Listed here are 10 crystals that contain indium together with their minimum direct gaps. The values were computed with LAK in VASP 6.6.1. The crystal structures had been relaxed beforehand with a different method, PBEsol. Mean atomic masses follow from the formulas alone and are not part of the computed results.

\begin{tabular}{lrrr}
\hline
crystal & structure & mean atomic mass (u) & minimum direct gap (eV) \\
\hline
In2Te3 & P6\_1 & 122.5 & 1.44 \\
Ga2InSb2P & I-4m2 & 88.1 & 0.60 \\
In3As2P & P6\_3mc & 87.5 & 0.89 \\
Ga4InP5 & R3m & 54.9 & 1.95 \\
Y2AlIn2N5 & R-3m & 50.4 & 2.45 \\
Sc2GaIn3N6 & Cm & 49.0 & 2.25 \\
YSc2InN4 & I-4m2 & 43.7 & 1.37 \\
InF3 & ReO3 type & 43.0 & 5.58 \\
ScAlInN3 & Imm2 & 38.1 & 2.89 \\
Li4VInO6 & Cm & 24.1 & 2.92 \\
\hline
\end{tabular}

As a tendency, the crystals whose minimum direct gap is larger show a lower mean atomic mass. Against the tendency, In2Te3 shows a larger minimum direct gap than In3As2P (1.44 eV against 0.89 eV) together with a higher mean atomic mass (122.5 u against 87.5 u). A further exception concerns Ga4InP5 and YSc2InN4. Ga4InP5 has the larger minimum direct gap of the two (1.95 eV against 1.37 eV), yet its mean atomic mass is higher than that of YSc2InN4 (54.9 u against 43.7 u).